Below are calculated values of volume per atom and density for 8 crystals with the Heusler structure. The calculations used SevenNet-0 in SevenNet. The mean atomic mass needs no calculation. The formula fixes it.

```
crystal  volume per atom (Å³)  mean atomic mass (u)  density (g/cm³)
MnAlNi2                  12.1                    50             6.85
MnGaNi2                  12.2                    61             8.27
AlFe2Mo                  12.5                    59             7.78
MnNi2Sn                  13.8                    73             8.73
MnInNi2                  13.9                    72             8.57
FeCo2Pb                  14.0                    95            11.27
LiGa2Ir                  14.2                    85             9.89
TaW2Mo                   16.6                   161            16.16
```

The density and the volume per atom tend to rise together. Some crystals do not follow this. MnGaNi2 and AlFe2Mo do not fit the tendency. The density is 8.27 g/cm³ for MnGaNi2 and 7.78 g/cm³ for AlFe2Mo. The volume per atom is 12.2 Å³ for MnGaNi2 and 12.5 Å³ for AlFe2Mo, so the volume per atom of MnGaNi2 is smaller. Density is mean atomic mass over volume per atom. In units of u and Å³, the factor 1.6605 converts the ratio to g/cm³. The volume per atom ranges from 12.1 Å³ for MnAlNi2 to 16.6 Å³ for TaW2Mo. In the series MnAlNi2 12.1 Å³, MnGaNi2 12.2 Å³, MnInNi2 13.9 Å³, one element moves down its group of the periodic table. The volume per atom rises at each step. The 4 crystals that contain nickel have a mean volume per atom of 13.0 Å³. The others have a mean of 14.3 Å³.